# Computed net spin moments per atom of selected crystals of space group P-6

The table lists the net spin moments per atom of 8 crystals of space group P-6, calculated with r2SCAN in VASP. Structures: relaxed with PBEsol before these calculations. The mean atomic mass is not a calculated result. It follows from the formula.

| crystal | net moment per atom (μB) | mean atomic mass (u) |
|---|---|---|
| Ti3CrMo2N6 | 0.076 | 39.29 |
| LaCeCl6 | 0.125 | 61.47 |
| Ba3Sr3Mn2N6 | 0.145 | 62.05 |
| LaPrCl6 | 0.250 | 61.56 |
| TaCrN2 | 0.325 | 65.24 |
| LaSmCl6 | 0.625 | 62.75 |
| Ba2FeTe3 | 0.667 | 118.88 |
| Fe3Rh3SiGe2 | 0.991 | 72.18 |

Ti3CrMo2N6 sits at the bottom in net spin moment per atom with 0.076 μB. Fe3Rh3SiGe2 sits at the top with 0.991 μB. In most cases, the net spin moment per atom is larger where the mean atomic mass is higher. Compare Ba3Sr3Mn2N6 and LaPrCl6: mean atomic mass 62.05 u against 61.56 u, net spin moment per atom 0.145 μB against 0.250 μB. Despite the higher mean atomic mass, Ba3Sr3Mn2N6 has the smaller net spin moment per atom.